**Table of mean nearest-neighbour distance, band gap and density of states near the Fermi level for films with (100) faces that contain sulfur**

The table below lists mean nearest-neighbour distance, band gap and density of states near the Fermi level for 9 films with (100) faces that contain sulfur. All values were calculated with r2SCAN in the unnamed code.

```
crystal           crystal structure                     film  mean nearest-neighbour distance (Å)  band gap (eV)  DOS within 0.2 eV of the Fermi level (states/eV per atom)
In2Bi2TeS3(100)                   –  12 Å, Te at the surface                                 2.66           0.00                                                      0.118
In2Bi2S3O(100)                    –   12 Å, O at the surface                                 2.44           0.00                                                      0.140
Cd2SeS(100)                  P4/nmm                    6.0 Å                                 2.66           0.00                                                      0.178
InBiS2(100)                       –   12 Å, S at the surface                                 2.60           0.00                                                      0.097
CoSbS(100)                   Pmn2_1                    5.4 Å                                 2.23           0.00                                                      0.625
Co3Pd2PtSO5(100)                  –   13 Å, S at the surface                                 1.93           0.00                                                      0.227
TaNb3S8(100)                   Cmmm                    8.5 Å                                 2.36           0.00                                                      0.716
In2Bi2SeS3(100)                   –  12 Å, Se at the surface                                 2.63           0.00                                                      0.100
Cu2PS4(100)                   I-42m                   13.3 Å                                 2.10           0.00                                                      0.849
```

Crystals with a larger mean nearest-neighbour distance mostly have a lower density of states near the Fermi level. It is a tendency, not a strict rule. Compare Cd2SeS(100) with InBiS2(100). Cd2SeS(100) has the larger mean nearest-neighbour distance of the two, 2.66 Å against 2.60 Å. Its density of states near the Fermi level is still higher, 0.178 states/eV per atom against 0.097 states/eV per atom.